The values in the following table, the density, mean nearest-neighbour distance and formation energy of 18 crystals that contain aluminium, were obtained from PBE calculations in the unnamed plane-wave code. The mean atomic mass listed here follows from the formula and is not an outcome of the calculations. These results say nothing about whether every crystal listed can be synthesised, and some are known only as computed structures.

| crystal | structure | mean atomic mass (u) | density (g/cm³) | mean nearest-neighbour distance (Å) | formation energy (eV/atom) |
|---|---|---|---|---|---|
| Ta2Al | P4_2/mnm | 129.63 | 12.519 | 2.667 | -0.247 |
| Al2W3MoN6 | Cm | 65.46 | 11.021 | 2.075 | -0.445 |
| AlFe6BiN2 | Fm-3m | 59.90 | 8.411 | 2.109 | 0.041 |
| Ce2AlRuO6 | I4/m | 50.43 | 7.284 | 2.008 | -2.608 |
| Al2Co6C | P4/mmm | 46.62 | 7.215 | 2.141 | -0.228 |
| AlIn3 | Cu3Au type | 92.86 | 6.162 | 3.283 | 0.123 |
| ZnAl2PbO6 | P-6m2 | 42.25 | 5.884 | 2.034 | -1.432 |
| Ti2AlNi2P | R3m | 45.18 | 5.096 | 2.392 | -0.686 |
| AlGaO3 | R-3c | 28.94 | 5.044 | 1.859 | -2.298 |
| Al6Ni3Ag | P-3m1 | 44.58 | 4.976 | 2.493 | -0.437 |
| Al3In2BN6 | P3m1 | 33.79 | 4.832 | 1.874 | -0.495 |
| Al3BSb4 | P-43m | 72.35 | 4.458 | 2.489 | 0.072 |
| Sr3AlN3 | P6_3/m | 47.41 | 4.036 | 2.154 | -0.784 |
| AlIn3B2P6 | Cm | 48.24 | 4.004 | 2.193 | -0.044 |
| AlGaPN | P222_1 | 35.42 | 3.788 | 2.085 | -0.463 |
| AlGaSiO5 | Pc | 25.60 | 3.668 | 1.726 | -2.536 |
| Sc2Al3BN6 | P3m1 | 22.14 | 3.284 | 1.860 | -1.136 |
| Al2GaP3 | Cmc2_1 | 36.10 | 2.870 | 2.381 | -0.561 |

The formation energy ranges from -2.608 eV/atom for Ce2AlRuO6 up to 0.123 eV/atom for AlIn3. Crystals with a larger mean nearest-neighbour distance tend to have a higher formation energy as well. Ti2AlNi2P and AlFe6BiN2 provide a counterexample. The mean nearest-neighbour distance of Ti2AlNi2P is larger (2.392 Å against 2.109 Å), but the formation energy of Ti2AlNi2P is lower (-0.686 eV/atom against 0.041 eV/atom). AlGaO3 and Sc2Al3BN6 have nearly the same mean nearest-neighbour distance, 1.859 Å and 1.860 Å, but clearly different formation energies, -2.298 eV/atom and -1.136 eV/atom.